Density of states near the Fermi level and defect formation energy for point defects in crystals that contain titanium

For 8 point defects in crystals that contain titanium, the density of states near the Fermi level and defect formation energy were calculated in GPAW at the PBE level and are listed in the table.

```
crystal,crystal structure,defect,DOS within 0.4 eV of the Fermi level (states/eV per atom),defect formation energy (eV)
HfTi2N3,Immm,"Hf-on-Ti antisite, cell of 30 atoms",0.41,0.1
Ti2N,P4_2/mnm,"N vacancy, cell of 23 atoms",0.64,0.2
Zr3Ti2C5,C2/m,"C vacancy (site 1 of 3), cell of 29 atoms",0.22,0.6
NaTiO2,R-3m,"Ti-on-Na antisite, cell of 28 atoms",0.41,1.0
TiTaAl3Ag,Amm2,"Al vacancy (site 2 of 3), cell of 35 atoms",0.55,2.3
ZrHfTi2N4,I-4m2,"Ti vacancy (site 1 of 2), cell of 31 atoms",0.36,2.4
Ti4AlGeC2,P-6m2,"Al vacancy, −1.2% biaxial strain in the (0001) plane, cell of 31 atoms",0.52,3.0
TiWN,P31m,"Ti interstitial, cell of 28 atoms",0.53,6.7
```

Of all entries, the Ti interstitial in TiWN reaches the highest defect formation energy with 6.7 eV, while the Hf-on-Ti antisite in HfTi2N3 stays at 0.1 eV, the lowest value listed. The defect formation energy and the density of states near the Fermi level show no clear relation in this table.

The defects are neutral, and their energies are for atoms exchanged with the pure elements.